The table below holds calculated values of mean nearest-neighbour distance, density of states near the Fermi level and surface energy for 10 films that contain niobium. All of them come from PBEsol runs in Quantum ESPRESSO.

\begin{tabular}{lrrrrr}
\hline
crystal & crystal structure & film & mean nearest-neighbour distance (Å) & DOS within 0.2 eV of the Fermi level (states/eV per atom) & surface energy (J/m²) \\
\hline
NbVSe4(100) & Cmmm & 13.0 Å & 2.45 & 0.74 & 0.46 \\
TiNbCu2(110) & P4mm & 8.8 Å & 2.55 & 0.94 & 2.16 \\
NbSi2C3(11-20) & P3m1 & 7.9 Å & 1.87 & 0.25 & 2.17 \\
Zr2NbN3(10-10) & P-3m1 & 11.0 Å & 2.14 & 0.46 & 2.67 \\
Nb2WMo(010) & Cmmm & 4.5 Å & 2.62 & 1.08 & 2.83 \\
TaNb2N3(010) & Cm & 8.8 Å & 2.14 & 0.52 & 3.31 \\
TaNbN2(010) & Pmm2 & 7.3 Å & 2.13 & 0.54 & 3.34 \\
Nb3CN2(010) & Amm2 & 9.1 Å & 2.05 & 0.65 & 3.41 \\
Ta3NbC4(010) & C2/m & 6.3 Å & 2.12 & 0.41 & 3.60 \\
HfNbC2(11-20) & P-6m2 & 9.6 Å & 2.18 & 0.63 & 3.69 \\
\hline
\end{tabular}

In most pairs of crystals, the one with the larger mean nearest-neighbour distance also has the higher density of states near the Fermi level. Zr2NbN3(10-10) breaks the pattern relative to Nb3CN2(010). Its mean nearest-neighbour distance is larger (2.14 Å against 2.05 Å), and still its density of states near the Fermi level is lower (0.46 states/eV per atom against 0.65 states/eV per atom). The mean nearest-neighbour distance peaks at 2.62 Å for Nb2WMo(010) and bottoms out at 1.87 Å for NbSi2C3(11-20).